## Calculated outward shift of the neighbours, defect formation energy, maximum gap near the Fermi level and maximum shift of a host atom of point defects in crystals that contain gallium

The 13 point defects in crystals that contain gallium in the table were treated with LDA in the unnamed plane-wave code, and their outward shift of the neighbours, defect formation energy, maximum gap near the Fermi level and maximum shift of a host atom are given as calculated.

```
crystal          crystal structure                                             defect  mean outward shift of neighbours (Å)  defect formation energy (eV)  max. gap near the Fermi level (eV)  max. shift of a host atom (Å)
Sc3Al3GaIn4BN12                 P3          N vacancy (site 1 of 8), cell of 23 atoms                                  0.50                           4.4                                0.69                          0.501
GaIn3SbP3                      R3m                Sb-on-Ga antisite, cell of 32 atoms                                  0.21                           1.7                                0.55                          0.350
Al3GaO6                         R3         Al vacancy (site 3 of 3), cell of 39 atoms                                  0.16                          12.9                                4.85                          0.288
Al2GaInN4                      I-4                In-on-Ga antisite, cell of 40 atoms                                  0.16                           1.3                                2.19                          0.159
AlGaInAs3                       Cm  In-on-Al antisite (site 2 of 2), cell of 36 atoms                                  0.13                           0.6                                0.50                          0.140
AlGa2InO6                       R3  In-on-Ga antisite (site 2 of 2), cell of 40 atoms                                  0.11                           1.2                                2.86                          0.165
AlGaO3                         R3c                Al-on-Ga antisite, cell of 40 atoms                                 -0.05                          -3.0                                4.34                          0.065
ScAlGaInO6                      R3                Al-on-In antisite, cell of 40 atoms                                 -0.16                          -3.4                                3.51                          0.221
AlGaCu2Se4                     I-4                       Al vacancy, cell of 39 atoms                                 -0.19                           3.2                                0.64                          0.193
Ga2BP3                          Cc   B-on-Ga antisite (site 1 of 2), cell of 36 atoms                                 -0.25                           1.0                                0.93                          0.261
Al5GaAs3P2N                     Cm         As vacancy (site 1 of 3), cell of 35 atoms                                 -0.27                           2.5                                0.59                          0.500
GaAlAs2                      P-4m2                       As vacancy, cell of 63 atoms                                 -0.30                           3.6                                0.64                          0.323
Ga2In3As2P3                   Imm2         In vacancy (site 2 of 3), cell of 29 atoms                                 -0.39                           3.5                                0.29                          0.445
```

The N vacancy in Sc3Al3GaIn4BN12 has the largest maximum shift of a host atom in the table, at 0.501 Å, and the Al-on-Ga antisite in AlGaO3 the smallest, at 0.065 Å. Ordered by defect formation energy, the crystals fall roughly into the same order of maximum shift of a host atom. Compared with the As vacancy in Al5GaAs3P2N, the Al vacancy in Al3GaO6 has a higher defect formation energy (12.9 eV against 2.5 eV) but a smaller maximum shift of a host atom (0.288 Å against 0.500 Å), contrary to the trend.